### Calculated lattice parameter c, formation energy and degree of spin polarisation near the Fermi level of crystals of space group R3

The table below holds the lattice parameter c, formation energy and degree of spin polarisation near the Fermi level for 11 crystals of space group R3. All values are computed with rev-vdW-DF2 in VASP.

| crystal | c (Å) | formation energy (eV/atom) | degree of spin polarisation (%) |
|---|---|---|---|
| VFeBr6 | 18.02 | −0.902 | 5 |
| Mo2GePbTe6 | 19.69 | 0.043 | 81 |
| CrNiBr3Cl3 | 17.43 | −0.867 | 61 |
| TiAl3O6 | 13.27 | −3.151 | 100 |
| CrRuBr3Cl3 | 17.48 | −0.859 | 94 |
| MnCrCl6 | 17.14 | −1.170 | 100 |
| CoSnCl6 | 17.34 | −0.933 | 100 |
| MnCrBr3Cl3 | 17.71 | −1.057 | 100 |
| TiPtMoSe6 | 17.96 | −0.536 | 44 |
| Mo2GeSnTe6 | 19.23 | 0.048 | 72 |
| CrRuCl6 | 16.97 | −0.963 | 97 |

I see a tendency for crystals with a higher formation energy to have a lower degree of spin polarisation near the Fermi level, with some exceptions. This does not hold for Mo2GePbTe6 and VFeBr6: Mo2GePbTe6 has the higher formation energy of the two, 0.043 eV/atom against −0.902 eV/atom, and still the higher degree of spin polarisation near the Fermi level, 81 % against 5 %. Mo2GeSnTe6 is a further exception when compared with TiPtMoSe6. Its formation energy of 0.048 eV/atom is higher than the −0.536 eV/atom of TiPtMoSe6, and still its degree of spin polarisation near the Fermi level of 72 % is higher than the 44 % of TiPtMoSe6. I split the table into the 6 crystals that contain chlorine and the others. The mean degree of spin polarisation near the Fermi level is 92 % for the first group and 60 % for the second.

These results do not establish that all of the crystals can be produced. Some of them have so far only been described on paper.